## Minimum optical phonon frequency, density and lattice parameter a calculated for crystals of space group F-43m that contain palladium

The table below gives the minimum optical phonon frequency, density and lattice parameter a of 7 crystals of space group F-43m that contain palladium. All values were obtained from PBE calculations carried out in GPAW.

\begin{tabular}{lrrr}
\hline
crystal & min. optical phonon at Γ (cm⁻¹) & density (g/cm³) & a (Å) \\
\hline
YZnAlPd & 90 & 6.535 & 6.64 \\
LuZnAlPd & 96 & 8.818 & 6.55 \\
LiMgHgPd & 116 & 8.087 & 6.53 \\
LiMgAuPd & 123 & 8.480 & 6.40 \\
Li2InPd & 133 & 5.926 & 6.41 \\
Li2GaPd & 145 & 5.526 & 6.11 \\
Li2AlPd & 192 & 4.274 & 6.12 \\
\hline
\end{tabular}

Broadly speaking, the lattice parameter a and the minimum optical phonon frequency move in opposite directions: where the former is larger, the latter is usually lower. This tendency is not without exceptions. Li2InPd has a larger lattice parameter a than LiMgAuPd (6.41 Å against 6.40 Å), yet its minimum optical phonon frequency is higher (133 cm⁻¹ against 123 cm⁻¹). In the series Li2AlPd 192 cm⁻¹, Li2GaPd 145 cm⁻¹, Li2InPd 133 cm⁻¹, in which a single element is replaced by the next one down its group, the minimum optical phonon frequency decreases at each step.

Calculations with PBE typically overestimate volumes by a small amount and therefore underestimate densities slightly.